### Crystals of two elements compared by minimum optical phonon frequency, maximum zone-centre phonon frequency without LO shift and volume per atom

The minimum optical phonon frequency, maximum zone-centre phonon frequency without LO shift and volume per atom of 6 crystals of two elements were calculated with PET-OMat-S+D3(BJ) in UPET 0.3.1 and are gathered in the table that follows.

<table>
<tr><th>crystal</th><th>structure</th><th>min. optical phonon at Γ (cm⁻¹)</th><th>max. phonon at Γ, no LO shift (cm⁻¹)</th><th>volume per atom (Å³)</th></tr>
<tr><td>SiO2</td><td>I-42d</td><td>157.9</td><td>1081.0</td><td>14.668</td></tr>
<tr><td>AlS</td><td>P6_3/mmc</td><td>30.6</td><td>498.2</td><td>21.204</td></tr>
<tr><td>AlSe</td><td>P-6m2</td><td>22.4</td><td>455.4</td><td>24.518</td></tr>
<tr><td>GaTe</td><td>P-6m2</td><td>20.9</td><td>277.1</td><td>29.775</td></tr>
<tr><td>As2Te3</td><td>C2/m</td><td>47.9</td><td>197.8</td><td>27.551</td></tr>
<tr><td>HgTe</td><td>P3_221</td><td>27.3</td><td>167.2</td><td>30.440</td></tr>
</table>

There is a broad tendency for the volume per atom to move opposite to the maximum zone-centre phonon frequency without LO shift, so that a higher maximum zone-centre phonon frequency without LO shift mostly comes with a smaller volume per atom. Among the crystals that break the pattern are GaTe and As2Te3, where a higher maximum zone-centre phonon frequency without LO shift for GaTe (277.1 cm⁻¹ against 197.8 cm⁻¹) goes with a larger volume per atom (29.775 Å³ against 27.551 Å³). At 30.440 Å³, the volume per atom of HgTe is the largest listed, whereas that of SiO2, at 14.668 Å³, is the smallest. Taking only the 3 crystals that contain tellurium, the volume per atom averages 29.255 Å³, whereas the others average 20.130 Å³.